### Mean nearest-neighbour distance and formation energy across crystals of space group P2/m

The table below lists the mean nearest-neighbour distance and formation energy of 15 crystals of space group P2/m, calculated with PBEsol in VASP. The mean atomic mass in the table is not a calculated result but follows directly from the chemical formula. Calculations of this kind do not show whether all of these crystals can actually be made, and some of them exist only on paper.

| crystal | mean nearest-neighbour distance (Å) | formation energy (eV/atom) | mean atomic mass (u) |
|---|---|---|---|
| CaTi2S4 | 2.47 | -1.660 | 37.7 |
| Sc4Ga3InN8 | 2.12 | -1.016 | 38.5 |
| Si5Sn | 2.39 | 0.080 | 43.2 |
| BaNaSi4 | 2.63 | -0.178 | 45.4 |
| Al6NiCu4Ru | 2.48 | -0.257 | 48.0 |
| NiPd2IrSi8 | 2.39 | -0.405 | 57.4 |
| ZrHfN2 | 2.24 | -1.982 | 74.4 |
| HfTa2C3 | 2.23 | -0.818 | 96.1 |
| CaY2Te4 | 3.04 | -1.472 | 104.0 |
| SrCaMg4Bi4 | 3.00 | -0.591 | 106.1 |
| Bi2P2Te2S | 2.67 | 0.100 | 109.6 |
| AgAuRh2 | 2.76 | 0.213 | 127.7 |
| In4CuAu3 | 2.71 | -0.165 | 139.2 |
| Au3PdSn4 | 2.77 | -0.302 | 146.5 |
| AgAu2Pt | 2.81 | -0.001 | 174.2 |

As a rule, though with exceptions, a crystal whose mean nearest-neighbour distance is larger also has a higher mean atomic mass. Compare CaTi2S4 with HfTa2C3. The former has the larger mean nearest-neighbour distance, 2.47 Å against 2.23 Å, but its mean atomic mass is lower, 37.7 u against 96.1 u. The same pattern is broken again by CaY2Te4 and In4CuAu3. Here CaY2Te4 shows the larger mean nearest-neighbour distance (3.04 Å, while In4CuAu3 has 2.71 Å), and still the mean atomic mass of CaY2Te4, 104.0 u, is lower than the 139.2 u of In4CuAu3. Of the crystals in the table, CaY2Te4 has the largest mean nearest-neighbour distance, at 3.04 Å, and Sc4Ga3InN8 has the smallest, at 2.12 Å.